**Work function, density of states near the Fermi level and mean nearest-neighbour distance across films that contain boron**

Using Quantum ESPRESSO 7.5 with PBEsol, the work function, density of states near the Fermi level and mean nearest-neighbour distance were calculated for 10 films that contain boron, and the results are collected below.

| crystal | crystal structure | film | work function (eV) | DOS within 0.2 eV of the Fermi level (states/eV per atom) | mean nearest-neighbour distance (Å) |
|---|---|---|---|---|---|
| Ca2SiGeB2P2(100) | – | 8 Å, Si at the surface | 3.787 | 0.25 | 2.176 |
| Co2B(101) | I4/mcm | 4.8 Å | 4.882 | 1.27 | 2.041 |
| Sc5Hf2B14(11-20) | – | 11 Å, Hf at the surface | 4.108 | 0.42 | 2.000 |
| Mn2AlB2(100) | Cmmm | 8.6 Å | 4.620 | 0.62 | 1.996 |
| Sc5Zr2B14(11-20) | – | 11 Å, Zr at the surface | 3.836 | 0.41 | 1.996 |
| ScB2(11-20) | – | 11 Å, Sc at the surface | 3.742 | 0.38 | 1.978 |
| FeCoB2(100) | Pmn2_1 | 7.5 Å | 5.148 | 0.60 | 1.924 |
| AlB2(11-20) | P6/mmm | 4.5 Å | 5.030 | 0.32 | 1.908 |
| MoB2(11-20) | R-3m | 9.0 Å | 4.945 | 0.43 | 1.898 |
| CrB4(010) | Pnnm | 5.4 Å | 5.864 | 0.34 | 1.738 |

The largest mean nearest-neighbour distance in the table belongs to Ca2SiGeB2P2(100) (2.176 Å). The smallest belongs to CrB4(010) (1.738 Å). The table shows mean nearest-neighbour distance and work function moving in opposite directions: where the mean nearest-neighbour distance is larger, the work function is mostly smaller. The tendency does not hold for Co2B(101) and ScB2(11-20). Although Co2B(101) has a larger mean nearest-neighbour distance (2.041 Å, against 1.978 Å for ScB2(11-20)), its work function of 4.882 eV is larger than the 3.742 eV of ScB2(11-20).